Outward shift of the neighbours and maximum shift of a host atom for a set of sodium vacancies in crystals that contain oxygen

The table below lists the outward shift of the neighbours and maximum shift of a host atom of 17 sodium vacancies in crystals that contain oxygen, calculated with PET-OMat-S in UPET 0.3.1.

| crystal | crystal structure | defect | mean outward shift of neighbours (Å) | max. shift of a host atom (Å) |
|---|---|---|---|---|
| NaCaSiHO4 | P2_1 | Na vacancy, cell of 31 atoms | -0.01 | 0.4 |
| Na3CuO2 | Ibam | Na vacancy (11-fold site), cell of 23 atoms | -0.09 | 0.4 |
| NaLiNb2O6 | R3 | Na vacancy, cell of 39 atoms | 0.06 | 0.1 |
| NaTi2O4 | spinel | Na vacancy, cell of 27 atoms | -0.01 | 0.1 |
| Na5Ag3O4 | I4/mmm | Na vacancy (10-fold site), cell of 23 atoms | 0.05 | 0.1 |
| Na2SO4 | Fddd | Na vacancy, cell of 41 atoms | 0.18 | 0.4 |
| KNaNbSbO6 | F-43m | Na vacancy, cell of 39 atoms | 0.06 | 0.1 |
| Na2CrO4 | Cmcm | Na vacancy (4-fold site), cell of 27 atoms | 0.10 | 0.2 |
| Na2Ti2Sb2O | I4/mmm | Na vacancy, cell of 34 atoms | -0.02 | 0.1 |
| Na2TaNbO6 | C2 | Na vacancy (site 2 of 2), cell of 29 atoms | -0.03 | 0.5 |
| NaSbO3 | Fd-3m | Na vacancy, cell of 39 atoms | 0.07 | 0.2 |
| Na6WSnO8 | P2 | Na vacancy (site 2 of 6), cell of 31 atoms | 0.12 | 0.2 |
| NaO | P-62m | Na vacancy (site 1 of 2), cell of 35 atoms | 0.13 | 0.2 |
| Na2Cu2TeO6 | C2/m | Na vacancy, cell of 32 atoms | 0.06 | 0.2 |
| NaTi2BiO6 | R3 | Na vacancy, cell of 39 atoms | 0.07 | 0.1 |
| NaNO3 | R-3c | Na vacancy, cell of 39 atoms | 0.14 | 0.2 |
| Na6S5O | P31m | Na vacancy (11-fold site), cell of 35 atoms | 0.87 | 0.9 |

No consistent tendency linking maximum shift of a host atom to outward shift of the neighbours can be made out from these data. In terms of outward shift of the neighbours, the Na vacancy in Na6S5O comes out on top with 0.87 Å, and the Na vacancy in Na3CuO2 at the bottom with -0.09 Å.